# Values of gap between filled and empty levels and maximum atomic spin moment calculated for point defects in crystals that contain sodium

The table lists the calculated gap between filled and empty levels and maximum atomic spin moment of 12 point defects in crystals that contain sodium. All values were obtained with HSE06 in VASP 6.6.1. Structural relaxation was carried out with PBEsol before the calculations reported here.

| crystal | crystal structure | defect | gap between filled and empty levels (eV) | max. spin moment of an atom (μB) |
|---|---|---|---|---|
| NaI | rock salt | 25% Te | 0.000 | 0.46 |
| Na3AuS2 | R-3c | 25% As | 0.000 | 0.33 |
| Na2PdC2 | P-3m1 | 16.7% B, −1.2% biaxial strain in the (0001) plane | 0.000 | 0.24 |
| NaScO2 | R-3m | Pb-doped, +4.5% biaxial strain in the (0001) plane, cell of 28 atoms | 0.000 | 0.19 |
| Na9Sb2P | Immm | Ge-doped, cell of 24 atoms | 0.000 | 0.25 |
| NaLiCrO4 | Cmcm | V-doped, cell of 28 atoms | 0.736 | 0.29 |
| Na3CaYSe4 | P-43m | Pb-doped, cell of 36 atoms | 0.795 | 0.12 |
| Na4MnFeCl8 | P2/m | 12.5% Pb | 0.925 | 4.57 |
| Na2CuF4 | P2_1/c | O interstitial, cell of 29 atoms | 1.853 | 1.01 |
| NaYCo4O8 | F-43m | Mn-doped, cell of 28 atoms | 1.944 | 1.97 |
| NaCoF4 | Cmmm | 6.25% O | 3.103 | 3.30 |
| NaHF2 | R-3m | Pt-doped, cell of 32 atoms | 3.442 | 0.87 |

The maximum atomic spin moment ranges from 0.12 μB for Pb-doped Na3CaYSe4 to 4.57 μB for Na4MnFeCl8 with 12.5% Pb. Where the maximum atomic spin moment is larger, the gap between filled and empty levels is mostly larger too. This trend is not followed by NaI with 25% Te and Pb-doped Na3CaYSe4. For NaI with 25% Te, the maximum atomic spin moment is 0.46 μB and the gap between filled and empty levels is 0.000 eV, while for Pb-doped Na3CaYSe4 they are 0.12 μB and 0.795 eV. Thus the maximum atomic spin moment of NaI with 25% Te is larger, but its gap between filled and empty levels is smaller.